We begin with a table of 9 crystals of space group Pnnm and their volume per atom and density. The values come from calculations with PBE, carried out in the unnamed code. The mean atomic mass follows from the formula alone, so it is not among the calculated results.

\begin{tabular}{lrrr}
\hline
crystal & mean atomic mass (u) & volume per atom (Å³) & density (g/cm³) \\
\hline
SiN & 21.05 & 12.75 & 2.74 \\
SnC2 & 47.58 & 13.52 & 5.84 \\
Be2Se & 32.33 & 15.84 & 3.39 \\
W2Sb & 163.15 & 17.83 & 15.19 \\
Ag2PdS2 & 77.26 & 19.48 & 6.59 \\
Ge2S & 59.11 & 19.97 & 4.92 \\
Ag2Sb & 112.50 & 20.97 & 8.91 \\
SnP2 & 60.22 & 22.36 & 4.47 \\
Sr2I & 100.71 & 48.52 & 3.45 \\
\hline
\end{tabular}

There is a tendency in the table for the density to be higher where the mean atomic mass is higher. An exception is Sr2I. Its mean atomic mass (100.71 u) is higher than that of SnC2 (47.58 u), while its density (3.45 g/cm³) is lower than that of SnC2 (5.84 g/cm³).

Sr2I has heavier atoms than SnC2, yet it is less dense. This follows from the room its atoms occupy, 48.52 Å³ per atom against 13.52 Å³, since density is the mean atomic mass divided by the volume per atom. Among the crystals in the table, W2Sb has the highest density (15.19 g/cm³), and SiN has the lowest density (2.74 g/cm³).